### Calculated effective hole mass, effective electron mass and band gap of crystals that contain selenium

This table contains effective hole mass, effective electron mass and band gap of 6 crystals that contain selenium, computed at the HSE06+D3(BJ) level with VASP. All structures had previously been relaxed using r2SCAN+D3(BJ). Unlike the other columns, the mean atomic mass follows from the formula alone.

```
crystal	structure	hole mass (mₑ)	electron mass (mₑ)	mean atomic mass (u)	band gap (eV)
Hg4SeS3	Pm	0.72	0.5	122.19	2.153
H16Se2C11	P-1	1.84	5.0	10.56	2.276
HgSe	Pnma	0.59	0.3	139.78	1.794
Ga2TeSe	P-3m1	0.27	0.1	86.50	1.321
Hg4Se3S	Pm	0.65	0.3	133.92	1.852
Cu2Bi2SeSO2	P4mm	0.60	0.3	86.01	1.328
```

The largest effective hole mass in the table is found for H16Se2C11 (1.84 mₑ), the smallest for Ga2TeSe (0.27 mₑ). In general, the effective hole mass is larger where the band gap is larger. An exception is seen for HgSe and Cu2Bi2SeSO2: HgSe has the larger band gap of the two (1.794 eV against 1.328 eV), yet its effective hole mass is smaller (0.59 mₑ against 0.60 mₑ).